**Computed mean nearest-neighbour distance and surface energy for films that contain nitrogen**

These are calculated values, not measured ones: mean nearest-neighbour distance and surface energy for 17 films that contain nitrogen, computed with MACE-MPA-0 using MACE.

| crystal | crystal structure | film | mean nearest-neighbour distance (Å) | surface energy (J/m²) |
|---|---|---|---|---|
| Ti2NCl(10-10) | P-3m1 | 7.9 Å | 2.18 | 0.84 |
| InN(11-20) | wurtzite | 5.4 Å | 2.12 | 1.38 |
| TaNbCN(11-20) | R3m | 4.7 Å | 2.15 | 2.51 |
| Al2PN(10-10) | R-3m | 4.5 Å | 2.04 | 0.82 |
| BN(110) | zinc blende | 3.8 Å | 1.49 | 2.44 |
| TaWN2(11-20) | P3m1 | 4.6 Å | 1.97 | 1.27 |
| Hf4CN(010) | Cmmm | 15.1 Å | 2.22 | 1.96 |
| AlGa2N3(010) | Imm2 | 4.8 Å | 1.86 | 1.66 |
| Zr2HfNbN4(11-20) | P-6m2 | 6.2 Å | 2.14 | 2.17 |
| HfNbN2(010) | C2/m | 6.1 Å | 2.13 | 2.04 |
| Zr2HfTiN2(010) | Amm2 | 3.8 Å | 2.14 | 1.95 |
| GaInN2(11-20) | P3m1 | 10.1 Å | 1.98 | 1.16 |
| AlN(10-10) | wurtzite | 8.1 Å | 1.84 | 2.00 |
| ZrTiN2(010) | Pmmn | 6.7 Å | 2.15 | 1.37 |
| YIn2N3(010) | Immm | 9.7 Å | 2.35 | 0.79 |
| WN(10-10) | wurtzite | 5.0 Å | 2.02 | 1.64 |
| GaN(110) | zinc blende | 8.0 Å | 1.91 | 1.55 |

I could not find a consistent link between the mean nearest-neighbour distance and the surface energy in these data. Averaged over the 3 entries that contain niobium, the surface energy is 2.24 J/m². The remaining crystals average 1.49 J/m². The surface energy ranges from 0.79 J/m² for YIn2N3(010) up to 2.51 J/m² for TaNbCN(11-20). Compare Zr2HfNbN4(11-20) and ZrTiN2(010): almost equal in mean nearest-neighbour distance (2.14 Å vs. 2.15 Å), yet the surface energy differs clearly (2.17 J/m² vs. 1.37 J/m²).